The following table reports calculated values of the density of states near the Fermi level and mean nearest-neighbour distance for 14 crystals that contain phosphorus, obtained at the LDA level in GPAW.

```
crystal    structure  DOS within 0.2 eV of the Fermi level (states/eV per atom)  mean nearest-neighbour distance (Å)
Zn3BiAs2P      P-6m2                                                       0.16                               2.4306
TaWMoP3         P3m1                                                       0.44                               2.4426
Al2B2Sb3P      P-6m2                                                       0.40                               2.4280
AlP          WC type                                                       0.32                               2.5305
KSc3VP4        P-43m                                                       1.12                               2.4571
BaHg2P2        P-3m1                                                       0.07                               2.7143
YGaSbP          Pmm2                                                       0.34                               2.5204
BSbP2          P-4m2                                                       0.32                               2.1727
KRh2P2        I4/mmm                                                       0.28                               2.5107
SrRh2P2       I4/mmm                                                       0.57                               2.5028
WP2           Cmc2_1                                                       0.18                               2.2562
CaRh2P2       I4/mmm                                                       0.56                               2.4341
V2PC        P6_3/mmc                                                       0.45                               2.1239
Ta2PC       P6_3/mmc                                                       0.29                               2.2773
```

The highest density of states near the Fermi level in the set belongs to KSc3VP4 (1.12 states/eV per atom), and the lowest to BaHg2P2 (0.07 states/eV per atom). The mean nearest-neighbour distances do not follow the densities of states near the Fermi level in any recognisable way across these crystals.